**Films with (110) faces: density of states near the Fermi level and work function**

The table covers 11 films with (110) faces. Each row gives density of states near the Fermi level and work function as calculated with BLYP, using SIESTA 5.4.2. The geometries are those relaxed with PBEsol, a separate step with another method.

```
crystal         crystal structure                    film  DOS within 0.2 eV of the Fermi level (states/eV per atom)  work function (eV)
HfCoW(110)                   Fmmm                   8.5 Å                                                       1.04                3.43
FePd(110)                  P4/mmm                   3.8 Å                                                       0.98                4.11
Fe3Si(110)                  Fm-3m                   5.9 Å                                                       0.90                4.19
TiCu2Au(110)               P4/mmm                   8.9 Å                                                       0.86                3.81
TaVWSi6(110)                 I4mm                   9.0 Å                                                       0.72                3.62
CoSi2(110)                      –  8 Å, Si at the surface                                                       0.66                4.47
Ni2AgSn(110)              Heusler                   4.3 Å                                                       0.53                3.99
Nb6C5(110)                   C2/m                   9.0 Å                                                       0.51                2.62
InPd(110)               CsCl type                  13.8 Å                                                       0.42                4.02
BaGe2(110)               I4_1/amd                  10.0 Å                                                       0.40                2.51
Al5Cu3Ru2(110)               C2/m                   7.9 Å                                                       0.37                3.91
```

The density of states near the Fermi level is highest for HfCoW(110), at 1.04 states/eV per atom, and lowest for Al5Cu3Ru2(110), at 0.37 states/eV per atom. In this table, the work function does not follow the density of states near the Fermi level in any clear way.